**Point defects in crystals that contain zirconium: outward shift of the neighbours and maximum shift of a host atom**

Below are 9 point defects in crystals that contain zirconium. Their outward shift of the neighbours and maximum shift of a host atom were calculated with PET-OMat-S. The program was UPET 0.3.1.

```
crystal      crystal structure                                                       defect  mean outward shift of neighbours (Å)  max. shift of a host atom (Å)
ZrHf6TiC2N6                 Pm              C-on-N antisite (site 1 of 6), cell of 32 atoms                                -0.015                            0.0
ScZr                      P3m1            Zr-on-Sc antisite (site 3 of 5), cell of 40 atoms                                -0.010                            0.0
Sr2ZrSnO6                 I4/m                                 Zr vacancy, cell of 39 atoms                                 0.118                            0.2
ZrHf2TiO8                P-42m                                 Zr vacancy, cell of 47 atoms                                 0.183                            0.4
ZrHfTaSe6                    –  Se vacancy (next to 1 Hf and 2 Zr), sheet, cell of 26 atoms                                 0.347                            0.4
Zr2HfCN2                  P3m1                   N vacancy (next to 6 Zr), cell of 23 atoms                                 0.056                            0.1
Li2ZrMoO6                   R3                          Mo-on-Zr antisite, cell of 40 atoms                                -0.083                            0.1
Zr4HfC2N3                  R3m                   Zr vacancy (site 2 of 4), cell of 29 atoms                                 0.137                            0.1
ZrTi3Si3Ge                  Pm                   Si vacancy (site 2 of 3), cell of 31 atoms                                -0.019                            0.1
```

The largest outward shift of the neighbours in the table belongs to the Se vacancy in ZrHfTaSe6, at 0.347 Å. The smallest belongs to the Mo-on-Zr antisite in Li2ZrMoO6, at -0.083 Å. The maximum shift of a host atom and the outward shift of the neighbours tend to rise together. There may be exceptions. Compare the Mo-on-Zr antisite in Li2ZrMoO6 with the Zr-on-Sc antisite in ScZr. The Mo-on-Zr antisite in Li2ZrMoO6 has a maximum shift of a host atom of 0.1 Å, the Zr-on-Sc antisite in ScZr one of 0.0 Å. Still, the Mo-on-Zr antisite in Li2ZrMoO6 has a smaller outward shift of the neighbours, with -0.083 Å against -0.010 Å.